The table below lists the Fermi velocity and density of states near the Fermi level of 9 crystals with the half-Heusler structure that contain silicon, calculated with r2SCAN in VASP. Structural relaxation preceded the calculations and was carried out with PBEsol. Values of the mean atomic mass come from the chemical formula alone and are not outputs of the calculations.

| crystal | mean atomic mass (u) | mean Fermi velocity (×10⁵ m/s) | DOS within 0.2 eV of the Fermi level (states/eV per atom) |
|---|---|---|---|
| TaPtSi | 134.7 | 2.691 | 1.15 |
| VNiSi | 45.9 | 1.551 | 1.10 |
| CoPtSi | 94.0 | 2.871 | 1.05 |
| CoMoSi | 61.0 | 2.012 | 1.00 |
| NbNiSi | 59.9 | 3.292 | 0.88 |
| VPtSi | 91.4 | 1.849 | 0.62 |
| PtIrSi | 138.5 | 4.053 | 0.56 |
| PdPtSi | 109.9 | 8.175 | 0.52 |
| NiCuSi | 50.1 | 8.537 | 0.46 |

In most cases, a crystal with a higher density of states near the Fermi level than another has the lower Fermi velocity of the two. Compared with VPtSi, CoPtSi has a higher density of states near the Fermi level (1.05 states/eV per atom versus 0.62 states/eV per atom) but a higher Fermi velocity (2.871 ×10⁵ m/s versus 1.849 ×10⁵ m/s), contrary to the general pattern.